We calculated longitudinal speed of sound, Poisson's ratio and bulk modulus for 17 crystals that contain tin. The method was PET-OMat-S and the program was UPET 0.3.1. The results are collected in the table below. Unlike the other columns, the mean atomic mass was not computed. It is simply read off from the formula.

| crystal | mean atomic mass (u) | longitudinal speed of sound (km/s) | Poisson's ratio | bulk modulus (GPa) |
|---|---|---|---|---|
| SnO2 (Pa-3) | 50.24 | 6.636 | 0.28 | 187.89 |
| Si4Ge3SnPbC3 (Cm) | 57.68 | 4.952 | 0.33 | 87.35 |
| Fe6SiGeSn (P-6) | 61.61 | 4.751 | 0.37 | 125.23 |
| SrSnS2 (P2_1/c) | 67.61 | 3.700 | 0.26 | 31.93 |
| CaCoNiSn2 (I-4m2) | 79.02 | 3.503 | 0.44 | 66.35 |
| GeSn2C (P3m1) | 80.52 | 4.124 | 0.30 | 63.32 |
| Ba4Sn3PbS8 (P1) | 85.57 | 2.875 | 0.29 | 22.92 |
| Cd2Cu3AgSn2Se8 (C2) | 87.03 | 3.653 | 0.34 | 50.25 |
| Ni2CuAg3Sn2 (Amm2) | 92.75 | 3.805 | 0.38 | 100.57 |
| Cu3Ag3Sn2 (P2_1/m) | 93.96 | 3.528 | 0.38 | 84.44 |
| CdAg2SnSe4 (Ama2) | 95.34 | 3.104 | 0.39 | 39.58 |
| CoAgSn2 (P-3m1) | 101.06 | 3.686 | 0.35 | 76.97 |
| Ru3Sn2 (R-3m) | 108.13 | 4.301 | 0.42 | 151.58 |
| NiCuSnBi (Pmm2) | 112.48 | 3.616 | 0.32 | 80.33 |
| CdSnPbSe3 (Cm) | 112.54 | 2.914 | 0.29 | 35.03 |
| Y2Au2GeSn (P3m1) | 127.18 | 3.838 | 0.29 | 82.78 |
| In2Au2SnSb (R3m) | 144.01 | 2.753 | 0.45 | 61.69 |

For most crystals here, the longitudinal speed of sound and the bulk modulus change in the same direction. A higher longitudinal speed of sound usually comes with a higher bulk modulus. Not every pair fits. Compare SrSnS2 (longitudinal speed of sound 3.700 km/s, bulk modulus 31.93 GPa) with CaCoNiSn2 (longitudinal speed of sound 3.503 km/s, bulk modulus 66.35 GPa). The longitudinal speed of sound is higher for SrSnS2, and yet the bulk modulus is lower. Likewise, compare GeSn2C with Cu3Ag3Sn2. The longitudinal speed of sound is higher for GeSn2C, at 4.124 km/s rather than 3.528 km/s. The bulk modulus does not follow this order. It is lower for GeSn2C, 63.32 GPa against 84.44 GPa. The longitudinal speed of sound is highest for SnO2 (6.636 km/s) and lowest for In2Au2SnSb (2.753 km/s).